### Calculated density and volume per atom for crystals of space group Pnma

The 14 crystals of space group Pnma in the table come with their density and volume per atom. These are PET-OMat-S results from UPET. Note on the mass column: these values come from the formulas, not from the calculations.

| crystal | density (g/cm³) | volume per atom (Å³) | mean atomic mass (u) |
|---|---|---|---|
| MoGe2 | 8.274 | 16.14 | 80 |
| CdCO3 | 5.003 | 11.45 | 34 |
| LaCrO3 | 6.455 | 12.29 | 48 |
| RhSi | 7.770 | 14.00 | 65 |
| LaInO3 | 6.926 | 14.47 | 60 |
| BaH2 | 4.109 | 18.77 | 46 |
| CuPSe | 4.852 | 19.79 | 58 |
| MnCoN | 7.791 | 9.09 | 43 |
| CaGaPt | 8.271 | 20.40 | 102 |
| LuCrO3 | 8.336 | 10.95 | 55 |
| CaH2 | 1.962 | 11.88 | 14 |
| LiMnAsO4 | 3.939 | 12.09 | 29 |
| AlPO4 | 3.293 | 10.25 | 20 |
| HfCdO3 | 8.832 | 12.74 | 68 |

The highest density in the table belongs to HfCdO3, at 8.832 g/cm³. The lowest belongs to CaH2, at 1.962 g/cm³. Where the density is higher, the mean atomic mass is usually higher too. The tendency does not hold for MnCoN compared with CuPSe. MnCoN has the higher density, 7.791 g/cm³ against 4.852 g/cm³. Its mean atomic mass of 43 u is still lower than the 58 u of CuPSe. CuPSe is less dense than MnCoN despite its heavier atoms. This comes down to volume per atom. It is 19.79 Å³ for CuPSe and 9.09 Å³ for MnCoN. Mass over volume per atom gives density, so nothing else is needed to explain it. CaGaPt and LuCrO3 have nearly the same density, 8.271 g/cm³ and 8.336 g/cm³. Their mean atomic mass differs clearly: 102 u against 55 u.